The table below lists the density, lattice parameter c and mean nearest-neighbour distance of 6 crystals of space group I-4 that contain tellurium. All values were calculated with r2SCAN+D3(BJ) in the unnamed plane-wave code.

```json
[
  {"crystal": "ZnCu2GeTe4", "density (g/cm³)": 6.035, "c (Å)": 11.915, "mean nearest-neighbour distance (Å)": 2.56},
  {"crystal": "BeCu2GeTe4", "density (g/cm³)": 5.941, "c (Å)": 11.591, "mean nearest-neighbour distance (Å)": 2.49},
  {"crystal": "MgZnCd2Te4", "density (g/cm³)": 5.270, "c (Å)": 12.759, "mean nearest-neighbour distance (Å)": 2.70},
  {"crystal": "Ga2CdTe4", "density (g/cm³)": 5.650, "c (Å)": 11.802, "mean nearest-neighbour distance (Å)": 2.66},
  {"crystal": "AlGaCu2Te4", "density (g/cm³)": 5.670, "c (Å)": 11.941, "mean nearest-neighbour distance (Å)": 2.58},
  {"crystal": "LiIn2AgTe4", "density (g/cm³)": 5.381, "c (Å)": 12.661, "mean nearest-neighbour distance (Å)": 2.75}
]
```

At the two ends of the range in mean nearest-neighbour distance are LiIn2AgTe4, with 2.75 Å, and BeCu2GeTe4, with 2.49 Å. In most cases, a larger mean nearest-neighbour distance goes together with a lower density. A comparison of ZnCu2GeTe4 with BeCu2GeTe4 runs against this tendency: ZnCu2GeTe4 has a larger mean nearest-neighbour distance (2.56 Å against 2.49 Å), and yet its density, 6.035 g/cm³, is higher than the 5.941 g/cm³ of BeCu2GeTe4. Not all of these crystals are necessarily possible to make. Calculations like these cannot settle that, and some are known only on paper.